The table gives minimum direct gaps for 9 crystals that contain titanium, calculated with PW91 in FLEUR MaX-R8.1. Structures come from an earlier relaxation with LDA. The mean atomic mass column follows directly from each formula.

| crystal | structure | mean atomic mass (u) | minimum direct gap (eV) |
|---|---|---|---|
| Ba2TiSnO6 | P4/mmm | 53.72 | 2.15 |
| TiPbO4 | Cmmm | 53.18 | 0.93 |
| ZrHfTiO6 | P3m1 | 45.95 | 2.12 |
| CaTi2PbO6 | I-42m | 43.90 | 1.85 |
| Sr2TiSnO6 | P4/mmm | 43.78 | 2.43 |
| BaCaTi2O6 | P4/mmm | 36.91 | 2.19 |
| Ca2TiSnO6 | P4/mmm | 34.27 | 2.55 |
| SrCaTi2O6 | I-42m | 31.94 | 2.35 |
| TiC | zinc blende | 29.94 | 0.40 |

The minimum direct gap is largest for Ca2TiSnO6 and smallest for TiC. Knowing the minimum direct gap of a crystal here says little about its mean atomic mass. The minimum direct gap hardly separates Ba2TiSnO6 (2.15 eV) from BaCaTi2O6 (2.19 eV). Their mean atomic masses, 53.72 u and 36.91 u, are clearly apart.